### A table of mean nearest-neighbour distance, lattice parameter c and density for crystals of space group P6_3/mmc that contain bromine

Calculations with PET-MAD-S 1.6, carried out in UPET 0.3.1, give the mean nearest-neighbour distance, lattice parameter c and density of the 6 crystals of space group P6_3/mmc that contain bromine listed below. Unlike the other columns, the mean atomic mass is not calculated but follows directly from the formula.

```
crystal  mean nearest-neighbour distance (Å)  c (Å)  mean atomic mass (u)  density (g/cm³)
CsZrBr3                                 2.98  5.888                 92.77             4.65
NaBr                                    2.89  5.931                 51.45             2.65
RbZnBr3                                 2.84  6.360                 78.11             4.26
CsCdBr3                                 3.00  6.739                 97.01             4.59
CsHgBr3                                 3.05  6.906                114.64             5.27
CsBr                                    3.58  7.247                106.41             2.93
```

In most cases, a crystal with a larger mean nearest-neighbour distance also has a larger lattice parameter c. CsZrBr3 and RbZnBr3 run against this tendency: the mean nearest-neighbour distance of CsZrBr3 is larger (2.98 Å against 2.84 Å), yet its lattice parameter c is smaller (5.888 Å against 6.360 Å). Of all the entries, CsBr reaches the largest lattice parameter c and CsZrBr3 the smallest lattice parameter c, at 7.247 Å and 5.888 Å respectively.